**A comparison of maximum zone-centre phonon frequency without LO shift, elastic constant C33 and density among crystals that contain silicon**

The entries of the following table give the maximum zone-centre phonon frequency without LO shift, elastic constant C33 and density of 6 crystals that contain silicon, as computed with PET-MAD-S 1.6 in UPET. Of the quantities in the table, the mean atomic mass is the one that follows from the formula rather than from a calculation.

| crystal | max. phonon at Γ, no LO shift (cm⁻¹) | C33 (GPa) | density (g/cm³) | mean atomic mass (u) |
|---|---|---|---|---|
| NaSr2SiI (P4mm) | 278.58 | 28.2 | 2.8 | 71 |
| BaAl4Si3 (P4/mmm) | 378.55 | 67.3 | 3.2 | 41 |
| TiSiC2 (R3m) | 781.26 | 360.1 | 3.6 | 25 |
| HfSi4C5 (R3m) | 896.77 | 469.9 | 5.1 | 35 |
| Li2WSiO6 (P4/m) | 905.03 | 473.8 | 5.7 | 32 |
| Nb2Si2CN (P4mm) | 672.53 | 327.0 | 6.4 | 45 |

Ordering the crystals by their elastic constant C33 gives exactly the same sequence as ordering them by their maximum zone-centre phonon frequency without LO shift.